## Computed minimum direct gap, density and mean nearest-neighbour distance for a set of crystals of space group P-6m2

We calculated the minimum direct gap, density and mean nearest-neighbour distance of 10 crystals of space group P-6m2 with PBE+D3(BJ), using CP2K, and collect the results in the table below. The mean atomic mass is included for reference and is fixed by the formula, independent of the calculations.

```
crystal  minimum direct gap (eV)  mean atomic mass (u)  density (g/cm³)  mean nearest-neighbour distance (Å)
AlB3P4                     0.520                 22.91            2.187                               1.9801
Al2SeS                     2.282                 41.25            3.013                               2.3837
AlB3As4                    0.448                 44.89            3.756                               2.0815
Ga2SeS                     1.017                 62.62            4.494                               2.4112
SiSn                       0.211                 73.40            4.462                               2.4870
GaInSe2                    0.381                 85.62            5.265                               2.5652
GaTe                       0.491                 98.66            5.398                               2.5640
GaInTe2                    0.227                109.94            5.562                               2.6988
InTe                       0.207                121.21            5.653                               2.8319
ZnPbTe2                    0.654                131.94            5.959                               2.8008
```

For the majority of entries, a crystal whose mean atomic mass is higher than that of another also has a larger mean nearest-neighbour distance. For AlB3As4 and Al2SeS the trend is reversed: AlB3As4 has the higher mean atomic mass of the two (44.89 u against 41.25 u), while its mean nearest-neighbour distance is smaller (2.0815 Å against 2.3837 Å).